For 10 crystals of space group P-3m1 that contain oxygen we calculated the band gaps with PBE, running Quantum ESPRESSO 7.5, and the results are summarised below. Unlike the other columns, the mean atomic mass comes straight from the formula rather than from the calculations.

| crystal | band gap (eV) | mean atomic mass (u) |
|---|---|---|
| Li4AlGa3O8 | 2.9 | 24.49 |
| ZrAl2PbO6 | 0.8 | 44.84 |
| ZnCu2SiO4 | 0.0 | 35.57 |
| Y3Al2GaO9 | 2.8 | 35.63 |
| Li2CoNiO4 | 0.0 | 24.44 |
| LuScO3 | 3.7 | 53.58 |
| AlGa3Au4O8 | 0.0 | 72.00 |
| TiAl2PbO6 | 0.0 | 40.50 |
| TiCrO2 | 0.0 | 32.97 |
| HfAl2PbO6 | 1.3 | 53.56 |

Down the group the band gap climbs steadily: TiAl2PbO6 0.0 eV, ZrAl2PbO6 0.8 eV, HfAl2PbO6 1.3 eV. We see no obvious link between band gap and mean atomic mass in this set.